### Calculated mean nearest-neighbour distance and density of states near the Fermi level for crystals that contain tantalum

The table holds calculated mean nearest-neighbour distance and density of states near the Fermi level. It covers 7 crystals that contain tantalum. The calculations used r2SCAN in the unnamed code.

```
crystal          mean nearest-neighbour distance (Å)  DOS within 0.2 eV of the Fermi level (states/eV per atom)
SrTaO3 (I4/mcm)                                2.162                                                       0.24
TaNb2CN2 (Amm2)                                2.229                                                       0.45
TaSiC2 (P-4m2)                                 1.968                                                       0.51
Ta2CN (Cmc2_1)                                 2.233                                                       0.51
TaIr (P4/mmm)                                  2.795                                                       0.70
TaRh (P4/mmm)                                  2.783                                                       0.73
Hf2Ta3 (C2/m)                                  2.872                                                       1.11
```

Hf2Ta3 has the highest density of states near the Fermi level in the table, 1.11 states/eV per atom. SrTaO3 has the lowest density of states near the Fermi level, 0.24 states/eV per atom. There is a positive tendency. Where the mean nearest-neighbour distance is larger, the density of states near the Fermi level is mostly higher too. An exception: TaNb2CN2 has a larger mean nearest-neighbour distance than TaSiC2 (2.229 Å against 1.968 Å). Its density of states near the Fermi level is lower all the same (0.45 states/eV per atom against 0.51 states/eV per atom).